Calculated distance to the site's neighbours, substitution energy and change in volume per atom for point defects in crystals that contain chlorine

Below you'll find distance to the site's neighbours, substitution energy and change in volume per atom for 15 point defects in crystals that contain chlorine. These are calculated values (MACE-MPA-0, run in MACE 0.3.16).

```
crystal	crystal structure	defect	mean distance to neighbours (Å)	substitution energy (eV)	change in volume (%)
AlH6ClO4	C2/c	S-doped, cell of 48 atoms	2.1809	2.68	-2.350
CoCl2	I-42d	Ga-doped, cell of 30 atoms	2.2264	-1.53	-0.064
Cs2HfCl6	Fm-3m	S-doped, cell of 36 atoms	2.3448	2.22	1.458
Li2CoCl4	Cmmm	Cu-doped, cell of 28 atoms	2.4878	0.21	-0.408
LiCl	wurtzite	Br-doped, cell of 36 atoms	2.5384	0.51	1.147
Mg2PCl	R3m	Se-doped, cell of 28 atoms	2.5911	-0.22	0.659
Na2HCl	C2/m	S-doped, +0.5% biaxial strain in the (10-10) plane, cell of 36 atoms	2.6567	1.41	2.981
Ag4Br3Cl	Pm-3m	Zn-doped, cell of 32 atoms	2.6913	-0.31	0.023
Ca2Br3Cl	Pm	Cu-doped, cell of 24 atoms	2.7234	5.65	-1.307
Ca3AsCl3	Pm-3m	Se-doped, cell of 28 atoms	2.8139	1.23	1.316
Cs2AgBiCl6	Fm-3m	Pb-doped, cell of 40 atoms	2.8386	-0.94	3.733
Sn2SbCl	R-3m	S-doped, cell of 28 atoms	2.9936	0.67	-1.596
LaCl3	P6_3/m	Se-doped, cell of 24 atoms	3.3583	2.26	0.733
CsMgCl3	P6_3/mmc	Ba-doped, cell of 30 atoms	3.6225	-0.02	-4.488
Cs2BrCl	R-3m	I-doped, cell of 28 atoms	3.7691	0.54	1.290
```

As far as this table goes, the change in volume per atom doesn't follow the substitution energy in any consistent way. Of all the crystals listed, Cu-doped Ca2Br3Cl has the highest substitution energy and Ga-doped CoCl2 the lowest substitution energy: 5.65 eV and −1.53 eV, respectively.

The defects are neutral, and their energies refer to atoms exchanged with the pure elements.